This page collects calculated values of defect formation energy and outward shift of the neighbours for 17 point defects in crystals that contain chlorine. All calculations were carried out in VASP with PBE.

```
crystal      crystal structure                                                                                         defect  defect formation energy (eV)  mean outward shift of neighbours (Å)
AlCl3                     R-3c                                                            Al-on-Cl antisite, cell of 32 atoms                          8.93                                  0.03
YClO                    P4/nmm                                                                    O vacancy, cell of 23 atoms                          6.31                                  0.03
CsK3Cl4                  Pm-3m                                                                    K vacancy, cell of 31 atoms                          4.82                                  0.23
K2NaCl3                  P-3m1  Cl vacancy (next to 3 K and 3 Na), −1.2% biaxial strain in the (0001) plane, cell of 23 atoms                          4.43                                  0.03
Na3I2Cl                  P-3m1                                            Na vacancy (next to 3 Cl and 3 I), cell of 23 atoms                          3.36                                  0.08
Rb2WCl6                  Fm-3m                                                                   Cl vacancy, cell of 35 atoms                          3.05                                  0.28
Ag4Br3Cl                 Pm-3m                                                                   Br vacancy, cell of 31 atoms                          1.59                                 -0.81
Ni3Sn2PCl                  R3m                                                     Sn vacancy (7-fold site), cell of 27 atoms                          1.39                                  0.13
CsRbCl2O6                  R3m                                                     Cl vacancy (site 1 of 2), cell of 29 atoms                          1.26                                 -0.46
Rb4FeSbCl12             P4/mmm                                                     Cl vacancy (site 2 of 4), cell of 35 atoms                          1.16                                 -0.14
Li2ICl                    R-3m                                                             I-on-Cl antisite, cell of 28 atoms                          1.07                                  0.18
Li2BrCl                   R-3m                                                            Br-on-Cl antisite, cell of 28 atoms                          0.45                                  0.08
ZrBrCl                  P4/nmm                                                                   Cl vacancy, cell of 23 atoms                          0.20                                 -0.83
BaHfCCl                    R3m                                                             Cl-on-C antisite, cell of 28 atoms                          0.08                                  0.36
Li3BrCl2                  P3m1                                              Cl-on-Br antisite (site 1 of 2), cell of 36 atoms                         -0.48                                 -0.13
AgCl                 rock salt                                                                   Ag vacancy, cell of 31 atoms                         -0.55                                  0.12
Cs4PCl                  Pmc2_1                                                             Cl-on-P antisite, cell of 24 atoms                         -2.37                                  0.11
```

Of all entries, the Cl-on-C antisite in BaHfCCl shows the largest outward shift of the neighbours (0.36 Å). At the other end stands the Cl vacancy in ZrBrCl, with -0.83 Å. In this set of crystals, the defect formation energy shows no clear dependence on the outward shift of the neighbours.

Each defect is neutral, and its energy is stated for atoms exchanged with the pure elements.